# Point defects in crystals that contain aluminium, calculated distance to the site's neighbours, change in volume per atom and density of states near the Fermi level

Calculated distance to the site's neighbours, change in volume per atom and density of states near the Fermi level of 12 point defects in crystals that contain aluminium (PBEsol, GPAW 26.7.0).

| crystal | crystal structure | defect | mean distance to neighbours (Å) | change in volume (%) | DOS within 0.4 eV of the Fermi level (states/eV per atom) |
|---|---|---|---|---|---|
| TaNbAl6 | C2/m | Ga-doped, cell of 24 atoms | 2.82 | 0.010 | 0.169 |
| NbAl6W | Cmmm | Zn-doped, cell of 32 atoms | 2.79 | −0.347 | 0.276 |
| Al5CuWMo | P4/mmm | Hf-doped, cell of 32 atoms | 2.75 | 1.663 | 0.295 |
| Al2Cu | P-3m1 | Ag-doped, +2% biaxial strain in the (0001) plane, cell of 27 atoms | 2.77 | 0.781 | 0.297 |
| Al6CuPt2 | P-3m1 | 4.17% Ge | 2.79 | 0.059 | 0.329 |
| Al3InAs4 | I4/mmm | Ge-doped, cell of 32 atoms | 2.68 | 0.266 | 0.400 |
| Al2GaAs3 | Immm | 10% Si | 2.57 | −0.346 | 0.426 |
| Al6Cu2Ru | Cmmm | 4.17% Pb | 2.63 | 1.768 | 0.433 |
| MnAl4Ni3 | P4/mmm | 25% Ge | 2.49 | 1.167 | 0.493 |
| Ti4AlSi3 | I4/mmm | 16.7% As | 2.76 | 1.348 | 0.629 |
| Ti6AlGaC2 | P4/mmm | 16.7% Mg | 2.10 | 1.772 | 0.672 |
| CrAlCo2 | Heusler | Mo-doped, cell of 32 atoms | 2.46 | 1.413 | 0.838 |

In most cases a crystal with a higher density of states near the Fermi level has a smaller distance to the site's neighbours. The trend does not hold for Ti4AlSi3 with 16.7% As and Al2GaAs3 with 10% Si. Ti4AlSi3 with 16.7% As has the higher density of states near the Fermi level, 0.629 states/eV per atom against 0.426 states/eV per atom, but its distance to the site's neighbours is larger, 2.76 Å against 2.57 Å. Mo-doped CrAlCo2 has the highest density of states near the Fermi level (0.838 states/eV per atom), Ga-doped TaNbAl6 the lowest density of states near the Fermi level (0.169 states/eV per atom).